**Crystals that contain palladium, computed density of states near the Fermi level and degree of spin polarisation near the Fermi level**

For 7 crystals that contain palladium, the density of states near the Fermi level and degree of spin polarisation near the Fermi level were calculated in VASP with r2SCAN. The results are tabulated here. Geometries come from an earlier relaxation with PBE. The mean atomic mass requires no calculation beyond the formula.

```
crystal      structure  DOS within 0.2 eV of the Fermi level (states/eV per atom)  mean atomic mass (u)  degree of spin polarisation (%)
FeNi3PdPt3       P-4m2                                                        0.7                 115.4                               53
Co2PdPt           Cmmm                                                        0.8                 104.8                               63
FeNi4Pd2Pt        P4mm                                                        1.0                  87.3                               68
Co2Pd4SiGe2         Pm                                                        0.4                  79.7                               44
CoNi3Pd2          Amm2                                                        1.0                  74.6                               69
Fe2Pd             Fmmm                                                        0.8                  72.7                               67
MnCo2Pd           P4mm                                                        0.8                  69.8                               53
```

Where the degree of spin polarisation near the Fermi level is higher, the density of states near the Fermi level is usually higher too. CoNi3Pd2 has the highest degree of spin polarisation near the Fermi level in the table (69 %), and Co2Pd4SiGe2 has the lowest degree of spin polarisation near the Fermi level (44 %).